The values in this table are band gaps for 7 crystals that contain tellurium, calculated in FLEUR at the PBE level. The atomic positions and cell shapes were taken from a prior PBE+D3(BJ) relaxation. Keep in mind that the average atomic mass is simply worked out from the formula and involves no calculation of the crystal.

| crystal | band gap (eV) | mean atomic mass (u) |
|---|---|---|
| Bi2Te3 (R-3m) | 0.264 | 160.2 |
| HfSnTe4 (P-3m1) | 0.000 | 134.6 |
| Sb2Te3 (R-3m) | 0.000 | 125.3 |
| MoTeSe (P-6m2) | 0.587 | 100.8 |
| GaTe (P-6m2) | 0.220 | 98.7 |
| Mo4Te3Se5 (P3m1) | 0.402 | 96.8 |
| Ga3InTe2Se2 (P3m1) | 0.000 | 92.1 |

For these crystals, knowing the mean atomic mass does not help much in guessing the band gap. Keep in mind that PBE usually gives band gaps smaller than measured values.